For 7 crystals of space group Cmmm we collect here the degree of spin polarisation near the Fermi level, density of states near the Fermi level and maximum atomic spin moment, obtained from calculations with r2SCAN in GPAW. The geometries used here come from an earlier relaxation with PBEsol. The mean atomic mass is not a result of the calculations. It follows directly from the chemical formula.

```
crystal  degree of spin polarisation (%)  mean atomic mass (u)  DOS within 0.2 eV of the Fermi level (states/eV per atom)  max. spin moment of an atom (μB)
MnPd5                                 15                 97.84                                                      0.791                               4.0
MnPt5                                 20                171.72                                                      0.803                               3.9
MnPt7                                 14                177.56                                                      1.023                               3.9
TaMnGa2                                6                 93.83                                                      0.449                               3.2
FeCo                                  48                 57.39                                                      0.493                               2.8
Mn2AlB2                               50                 31.70                                                      0.316                               0.5
TiTaO4                                71                 48.80                                                      0.449                               0.5
```

The density of states near the Fermi level is highest for MnPt7 (1.023 states/eV per atom) and lowest for Mn2AlB2 (0.316 states/eV per atom). On the whole, the mean atomic mass is higher in crystals whose density of states near the Fermi level is higher, although not in every case. One exception is FeCo: its density of states near the Fermi level of 0.493 states/eV per atom is higher than that of TaMnGa2 (0.449 states/eV per atom), but its mean atomic mass, 57.39 u, is lower than the 93.83 u of TaMnGa2. Although MnPd5 and MnPt5 share nearly the same density of states near the Fermi level (0.791 states/eV per atom versus 0.803 states/eV per atom), they differ clearly in mean atomic mass, at 97.84 u and 171.72 u.